# Tellurium vacancies in crystals that contain selenium: gap between filled and empty levels, defect formation energy, maximum shift of a host atom and outward shift of the neighbours

The table covers 6 tellurium vacancies in crystals that contain selenium. Each row gives gap between filled and empty levels, defect formation energy, maximum shift of a host atom and outward shift of the neighbours as calculated with PBE, using Quantum ESPRESSO 7.5.

| crystal | crystal structure | defect | gap between filled and empty levels (eV) | defect formation energy (eV) | max. shift of a host atom (Å) | mean outward shift of neighbours (Å) |
|---|---|---|---|---|---|---|
| MgPbTeSe | R3m | Te vacancy, cell of 27 atoms | 0.499 | 1.642 | 0.4 | -0.08 |
| Zn6Te2Se3S | P3m1 | Te vacancy (site 1 of 2), cell of 35 atoms | 0.278 | 2.413 | 0.8 | -0.22 |
| Cd4Te2SeS | P3m1 | Te vacancy (site 1 of 2), cell of 31 atoms | 0.472 | 2.295 | 0.8 | -0.23 |
| Zn3Te2Se | Cmc2_1 | Te vacancy (site 2 of 2), cell of 23 atoms | 1.107 | 2.821 | 1.2 | -0.04 |
| ZnCdTeSe | R3m | Te vacancy, cell of 27 atoms | 1.068 | 2.671 | 1.4 | -0.10 |
| Zn4Te2SeS | Amm2 | Te vacancy, cell of 31 atoms | 1.063 | 2.859 | 1.6 | -0.31 |

Of all the crystals here, the Te vacancy in Zn4Te2SeS comes out with the largest maximum shift of a host atom (1.6 Å), while the Te vacancy in MgPbTeSe has the smallest (0.4 Å). I see a tendency for the maximum shift of a host atom to be larger in crystals whose defect formation energy is higher. Compare the Te vacancy in Zn3Te2Se with the Te vacancy in ZnCdTeSe. The defect formation energy is 2.821 eV for the Te vacancy in Zn3Te2Se and 2.671 eV for the Te vacancy in ZnCdTeSe. The maximum shift of a host atom is 1.2 Å and 1.4 Å. So the Te vacancy in Zn3Te2Se has the higher defect formation energy and yet the smaller maximum shift of a host atom.

I treat the defects as neutral and take their energies for atoms exchanged with the pure elements.